Listed below are the volume per atom and formation energy of 9 crystals that contain tantalum. The numbers come from calculations with PBE as the method and GPAW as the code.

```
crystal       structure  volume per atom (Å³)  formation energy (eV/atom)
HfTa2C3          I4/mmm                  11.6                     -0.7747
ZrTa2C3            C2/c                  11.7                     -0.7802
Ti3Ta2VN6          Amm2                   9.9                     -1.3128
Hf3TaNbMn           R3m                  19.3                      0.1602
ScTaFe4          P6_3mc                  13.6                     -0.2290
TiTaNbCo9          P4mm                  11.8                     -0.2221
TaSi5Ge3C3         P3m1                  16.1                      0.3439
TaRh3        Cu3Au type                  14.8                     -0.5963
Ta2Mo2Si7Ge        Imm2                  14.4                     -0.3858
```

In the volume per atom column, the top value is found for Hf3TaNbMn and the bottom value for Ti3Ta2VN6, 19.3 Å³ and 9.9 Å³ respectively. As a rule, where the volume per atom is larger, the formation energy is higher too. The volume per atom of TaRh3 is larger than that of TiTaNbCo9, 14.8 Å³ compared with 11.8 Å³, and still its formation energy is lower: -0.5963 eV/atom for TaRh3, -0.2221 eV/atom for TiTaNbCo9.